### Calculated Drude plasma energy, net spin moment per atom and product of resistivity and mean free path of crystals that contain niobium

So far, 9 crystals that contain niobium have been calculated with PBE in VASP 6.6.1, and their Drude plasma energy, net spin moment per atom and product of resistivity and mean free path are listed in the table. Mean atomic masses were taken from the formulas, not from the calculations.

```
crystal            Drude plasma energy (eV)  mean atomic mass (u)  net moment per atom (μB)  resistivity × mean free path (×10⁻¹⁶ Ω m²)
NbMn2Al (Heusler)                       2.9                    57                       0.5                                      14.488
Nb2VCN2 (I4mm)                          6.2                    46                       0.1                                       6.674
NbVC2 (P-6m2)                           5.3                    42                       0.2                                       8.412
NbFe (CsCl type)                        6.0                    74                       0.5                                       6.588
TaNbCo2 (P4/mmm)                        4.4                    98                       0.9                                      12.348
NbMnRu2 (Heusler)                       4.4                    87                       1.0                                      10.759
TiNbCoRu (P4mm)                         4.2                    75                       0.4                                      12.137
NbCrCN (R3m)                            4.2                    43                       0.5                                      14.991
HfNbCrN3 (I4mm)                         6.2                    61                       0.4                                       9.271
```

Crystals with a higher Drude plasma energy mostly have a smaller product of resistivity and mean free path, though not in every case. The trend does not hold for HfNbCrN3 and NbFe. Although HfNbCrN3 has the higher Drude plasma energy (6.2 eV against 6.0 eV), its product of resistivity and mean free path is larger: 9.271 ×10⁻¹⁶ Ω m² against 6.588 ×10⁻¹⁶ Ω m². The 3 crystals that contain nitrogen have a mean Drude plasma energy of 5.5 eV, and the others one of 4.5 eV.